Calculated band gap, volume per atom and density of crystals of space group P4_12_12

Calculations with PBE in the unnamed code gave the band gap, volume per atom and density of 7 crystals of space group P4_12_12, which are listed in the table. No calculation was needed for the mean atomic mass, which followed from the formula.

```
crystal  band gap (eV)  volume per atom (Å³)  mean atomic mass (u)  density (g/cm³)
GaSb               0.0                  29.5                 95.74              5.4
BeTe               1.3                  22.7                 68.31              5.0
TeO2               2.9                  15.9                 53.20              5.5
BAs                0.0                  14.0                 42.87              5.1
MgS                2.8                  22.4                 28.18              2.1
BeS                2.4                  14.6                 20.54              2.3
SiC                0.6                  10.4                 20.05              3.2
```

With an almost equal density, at 5.0 g/cm³ and 5.1 g/cm³, BeTe and BAs still differed in the band gap, at 1.3 eV and 0.0 eV. Sorting by the density did not bring the band gap into any clear order here.